Crystals of space group P-62m: lattice parameter c and shear modulus

This update covers 9 crystals of space group P-62m, with the lattice parameter c and shear modulus of each calculated with PBEsol in GPAW.

| crystal | c (Å) | shear modulus (GPa) |
|---|---|---|
| Ta2NbP3 | 3.32 | 131 |
| Ti3Ta3SiGe2 | 3.56 | 92 |
| Ti3Nb3SiGe2 | 3.56 | 89 |
| Zr3Ti3SiGe2 | 3.70 | 85 |
| TiWGe | 3.27 | 74 |
| NaSrSb | 4.82 | 23 |
| BaLiP | 4.53 | 17 |
| BaCl2 | 4.59 | 16 |
| BaI2 | 5.10 | 10 |

The shear modulus ranges from 10 GPa for BaI2 up to 131 GPa for Ta2NbP3. On the whole, the shear modulus goes down as the lattice parameter c goes up, although some crystals may not fit the trend. A case that breaks the pattern is Ti3Ta3SiGe2 next to TiWGe. Its lattice parameter c is larger, 3.56 Å compared with 3.27 Å, and still its shear modulus is higher, 92 GPa compared with 74 GPa. Compare Ta2NbP3 and TiWGe. Their lattice parameter c values, 3.32 Å and 3.27 Å, are nearly equal, whereas their shear modulus values, 131 GPa and 74 GPa, are clearly apart.